The table below lists the mean nearest-neighbour distance and surface energy of 17 films with (110) faces that contain lithium, all calculated with MACE-MPA-0 in MACE.

```json
[
  {"crystal": "LiGaO2(110)", "crystal structure": "P4/mmm", "film": "6.4 Å", "mean nearest-neighbour distance (Å)": 1.9463, "surface energy (J/m²)": 0.34},
  {"crystal": "LiPS3(110)", "crystal structure": "C2/m", "film": "16.9 Å", "mean nearest-neighbour distance (Å)": 2.1329, "surface energy (J/m²)": 0.03},
  {"crystal": "Li2BrCl(110)", "crystal structure": "P4/mmm", "film": "10.7 Å", "mean nearest-neighbour distance (Å)": 2.5582, "surface energy (J/m²)": 0.12},
  {"crystal": "LiInAgPd(110)", "crystal structure": "F-43m", "film": "4.5 Å", "mean nearest-neighbour distance (Å)": 2.7789, "surface energy (J/m²)": 0.78},
  {"crystal": "SrLi4N2(110)", "crystal structure": "I4_1/amd", "film": "5.4 Å", "mean nearest-neighbour distance (Å)": 1.9654, "surface energy (J/m²)": 1.03},
  {"crystal": "LiInSn(110)", "crystal structure": "half-Heusler", "film": "11.8 Å", "mean nearest-neighbour distance (Å)": 2.9266, "surface energy (J/m²)": 0.42},
  {"crystal": "LiAg2Ge(110)", "crystal structure": "Heusler", "film": "9.1 Å", "mean nearest-neighbour distance (Å)": 2.7357, "surface energy (J/m²)": 0.69},
  {"crystal": "LiGd(110)", "crystal structure": "CsCl type", "film": "5.2 Å", "mean nearest-neighbour distance (Å)": 3.2571, "surface energy (J/m²)": 0.74},
  {"crystal": "Li2PtSb(110)", "crystal structure": "F-43m", "film": "13.5 Å", "mean nearest-neighbour distance (Å)": 2.6461, "surface energy (J/m²)": 0.62},
  {"crystal": "Li2S(110)", "crystal structure": "antifluorite", "film": "16.0 Å", "mean nearest-neighbour distance (Å)": 2.4408, "surface energy (J/m²)": 0.49},
  {"crystal": "Li3Au(110)", "crystal structure": "Fm-3m", "film": "6.6 Å", "mean nearest-neighbour distance (Å)": 2.6489, "surface energy (J/m²)": 0.57},
  {"crystal": "LiHg(110)", "crystal structure": "CsCl type", "film": "9.2 Å", "mean nearest-neighbour distance (Å)": 2.8716, "surface energy (J/m²)": 0.51},
  {"crystal": "Na2LiGaAs2(110)", "crystal structure": "Cmce", "film": "13.9 Å", "mean nearest-neighbour distance (Å)": 2.7011, "surface energy (J/m²)": 0.51},
  {"crystal": "Li2Se(110)", "crystal structure": "antifluorite", "film": "12.8 Å", "mean nearest-neighbour distance (Å)": 2.5609, "surface energy (J/m²)": 0.42},
  {"crystal": "LiSc2Pt(110)", "crystal structure": "Heusler", "film": "9.3 Å", "mean nearest-neighbour distance (Å)": 2.7747, "surface energy (J/m²)": 1.04},
  {"crystal": "Li(110)", "crystal structure": "fcc", "film": "9.2 Å", "mean nearest-neighbour distance (Å)": 2.9139, "surface energy (J/m²)": 0.48},
  {"crystal": "LiGa2Ru(110)", "crystal structure": "Heusler", "film": "8.6 Å", "mean nearest-neighbour distance (Å)": 2.5577, "surface energy (J/m²)": 0.88}
]
```

Of the crystals in the table, LiGd(110) has the largest mean nearest-neighbour distance, at 3.2571 Å, and LiGaO2(110) the smallest, at 1.9463 Å. Knowing the mean nearest-neighbour distance of a crystal here tells us little about its surface energy, since the two do not appear to be related in any clear way. Compare Li2Se(110) and LiGa2Ru(110): the mean nearest-neighbour distance is 2.5609 Å and 2.5577 Å, nearly identical, whereas the surface energy is 0.42 J/m² and 0.88 J/m².